Band gap, maximum zone-centre phonon frequency without LO shift and lattice parameter a of crystals with the zinc-blende structure, calculated values

Below are 11 crystals with the zinc-blende structure with their band gap, maximum zone-centre phonon frequency without LO shift and lattice parameter a. The values were calculated with LAK, using VASP. The mean atomic mass is not an output of the calculations but is fixed by the formula.

| crystal | band gap (eV) | max. phonon at Γ, no LO shift (cm⁻¹) | mean atomic mass (u) | a (Å) |
|---|---|---|---|---|
| AlN | 4.376 | 668.08 | 20.49 | 4.3804 |
| BAs | 1.740 | 701.77 | 42.87 | 4.8297 |
| TaC | 0.000 | 614.75 | 96.48 | 4.8499 |
| ZnS | 2.982 | 271.95 | 48.72 | 5.4681 |
| SiGe | 1.181 | 411.85 | 50.36 | 5.6170 |
| AlAs | 2.194 | 362.74 | 50.95 | 5.7324 |
| CdS | 1.740 | 228.89 | 72.23 | 5.9727 |
| HgS | 0.000 | 135.27 | 116.33 | 6.0467 |
| GaSb | 0.174 | 236.52 | 95.74 | 6.2572 |
| AlSb | 1.694 | 317.22 | 74.37 | 6.2670 |
| InSb | 0.000 | 169.92 | 118.29 | 6.7055 |

The band gap decreases step by step along AlSb 1.694 eV, GaSb 0.174 eV, InSb 0.000 eV, where only one element moves down a group. There is a tendency for the mean atomic mass to be lower in crystals whose band gap is larger.

An exception is CdS: its band gap is larger than that of SiGe (1.740 eV against 1.181 eV), yet its mean atomic mass is higher (72.23 u against 50.36 u). The 3 crystals that contain aluminium have a mean band gap of 2.755 eV. For the others the mean is 0.977 eV.